## Calculated values of minimum direct gap, electron affinity, ionisation energy and surface energy across films with (10-10) faces

What follows is a table of minimum direct gap, electron affinity, ionisation energy and surface energy for 7 films with (10-10) faces, computed with CP2K at the PBE+D3(BJ) level.

| crystal | crystal structure | film | minimum direct gap (eV) | electron affinity (eV) | ionisation energy (eV) | surface energy (J/m²) |
|---|---|---|---|---|---|---|
| Al2GaB3P3N3(10-10) | P31m | 4.8 Å | 1.619 | 4.01 | 5.59 | 1.8 |
| CdSe(10-10) | wurtzite | 3.7 Å | 1.828 | 3.77 | 5.60 | 0.4 |
| AlGa2In3As3P3(10-10) | P31m | 12.3 Å | 1.066 | 3.79 | 4.85 | 0.6 |
| LiCl(10-10) | wurtzite | 6.8 Å | 5.905 | 1.85 | 7.75 | 0.4 |
| SnO2(10-10) | P3_121 | 7.6 Å | 1.127 | 5.82 | 6.95 | 1.0 |
| CdS(10-10) | wurtzite | 10.7 Å | 1.479 | 4.43 | 5.91 | 0.5 |
| ZnO(10-10) | wurtzite | 11.2 Å | 0.931 | 4.92 | 5.85 | 1.1 |

The electron affinity ranges from 1.85 eV for LiCl(10-10) up to 5.82 eV for SnO2(10-10). The electron affinities and minimum direct gaps in the table broadly move in opposite directions, so that a crystal with a larger electron affinity usually has a smaller minimum direct gap. One departure from this trend is CdS(10-10): its electron affinity of 4.43 eV is larger than that of AlGa2In3As3P3(10-10) (3.79 eV), yet its minimum direct gap, 1.479 eV, is larger than the 1.066 eV of AlGa2In3As3P3(10-10).